Band gaps of crystals of three elements

Using VASP at the HSEsol level, we obtained the band gaps of 15 crystals of three elements, as listed below. All calculations were performed on structures relaxed beforehand with PBE. From the formula alone, the mean atomic mass is fixed, so it is not a computed result.

```
crystal                mean atomic mass (u)  band gap (eV)
GdPtBi (half-Heusler)                187.10           0.00
Pb2TeSe (R-3m)                       155.24           0.99
SnBi2Te4 (I-4m2)                     149.58           0.00
ScPdSb (half-Heusler)                 91.05           0.47
SrCuSb (half-Heusler)                 90.98           0.44
TiPtSi (half-Heusler)                 90.34           1.67
InAg7O4 (P2/m)                        77.83           1.13
GaInP2 (P3m1)                         61.62           1.24
TaNb5N6 (Pmm2)                        60.79           0.00
PbSO3 (P2_1/m)                        57.45           4.23
GaSbN2 (R3m)                          54.87           0.50
ScInO3 (C2/m)                         41.55           4.22
TiZnO3 (R-3)                          32.25           4.69
MgGeO3 (R32)                          28.99           4.39
Al2GaN3 (P-3m1)                       27.62           3.37
```

There is a clear tendency for the band gap to be smaller in crystals whose mean atomic mass is higher. Exceptions do occur. Pb2TeSe has a higher mean atomic mass than TaNb5N6 (155.24 u against 60.79 u), yet its band gap is larger (0.99 eV against 0.00 eV). Averaged over the 5 crystals that contain oxygen, the band gap is 3.73 eV. The remaining ones average 0.87 eV.